I ran 14 tantalum-doped crystals through UPET at the PET-MAD-S 1.6 level. The table gives their distance to the site's neighbours, substitution energy and change in volume per atom.

\begin{tabular}{lrrrrr}
\hline
crystal & crystal structure & defect & mean distance to neighbours (Å) & substitution energy (eV) & change in volume (\%) \\
\hline
ZrCuSiAs & P4/nmm & Ta-doped, cell of 32 atoms & 2.72 & 1.57 & -1.243 \\
WMoO6 & Cmcm & Ta-doped, cell of 32 atoms & 1.93 & -0.84 & 0.569 \\
ScCo3B2 & P6/mmm & Ta-doped, cell of 36 atoms & 2.81 & 0.75 & -0.604 \\
RuWO5 & Pmma & Ta-doped, cell of 28 atoms & 1.96 & -2.54 & 1.248 \\
NbSiC2 & P6\_3mc & Ta-doped, cell of 32 atoms & 2.06 & -0.14 & -0.006 \\
MoP & WC type & Ta-doped, cell of 36 atoms & 2.48 & -0.39 & 0.494 \\
Ru & hcp & Ta-doped, cell of 36 atoms & 2.71 & -0.81 & 0.813 \\
HfNb3Al2C2 & P3m1 & Ta-doped, cell of 32 atoms & 2.16 & -0.05 & -0.096 \\
TiSi2 & Cmcm & Ta-doped, cell of 30 atoms & 2.68 & 0.51 & 0.257 \\
Hf5NbC6 & P-3m1 & Ta-doped, cell of 48 atoms & 2.25 & -0.18 & -0.040 \\
K2NbBiO6 & Fm-3m & Ta-doped, cell of 40 atoms & 1.98 & -0.78 & -0.082 \\
WMo7 & Im-3m & Ta-doped, cell of 32 atoms & 2.77 & -0.50 & 0.246 \\
La2Bi & I4/mmm & Ta-doped, cell of 30 atoms & 3.23 & 4.50 & -3.055 \\
Ti6Ga2C & P4/mmm & Ta-doped, cell of 36 atoms & 2.86 & 0.31 & 0.227 \\
\hline
\end{tabular}

The largest change in volume per atom in the table belongs to Ta-doped RuWO5 (1.248 %). The smallest belongs to Ta-doped La2Bi (-3.055 %). There is a rough inverse trend. A larger change in volume per atom mostly comes with a lower substitution energy.

Ta-doped TiSi2 and Ta-doped K2NbBiO6 go against this. Ta-doped TiSi2 has the larger change in volume per atom of the two (0.257 % against -0.082 %), but its substitution energy is higher: 0.51 eV against -0.78 eV. The 3 crystals that contain tungsten have a mean change in volume per atom of 0.688 %. The others average -0.303 %.

The defect energies assume neutral defects. Atoms are exchanged with the pure elements.